Below are 7 point defects in crystals that contain tantalum. The columns give their distance to the site's neighbours, density of states near the Fermi level and change in volume per atom. These values come from PBEsol calculations in GPAW.

```
crystal    crystal structure                      defect  mean distance to neighbours (Å)  DOS within 0.4 eV of the Fermi level (states/eV per atom)  change in volume (%)
TaWMoP3                   Cm                     16.7% C                            2.343                                                        0.4                 -4.48
TaWSi2Ge2               Amm2  Al-doped, cell of 36 atoms                            2.697                                                        0.3                  0.08
Ta3WC2                  P3m1  Nb-doped, cell of 24 atoms                            2.171                                                        0.3                  0.05
TaNbAl6                 C2/m  Hg-doped, cell of 24 atoms                            2.858                                                        0.2                  1.43
TaNbAsP                 Imm2                      20% Si                            2.577                                                        0.3                  0.64
TiTaC2                  R-3m   P-doped, cell of 28 atoms                            2.362                                                        0.3                  3.29
TaWAs2                  Pmm2                    12.5% Nb                            2.582                                                        0.4                 -0.01
```

Crystals with a larger change in volume per atom mostly have a lower density of states near the Fermi level. This is a tendency, not a strict rule. Compare P-doped TiTaC2 with Hg-doped TaNbAl6. The change in volume per atom is larger for P-doped TiTaC2, at 3.29 % against 1.43 %. The density of states near the Fermi level of P-doped TiTaC2, 0.3 states/eV per atom, is nevertheless higher than that of Hg-doped TaNbAl6, 0.2 states/eV per atom.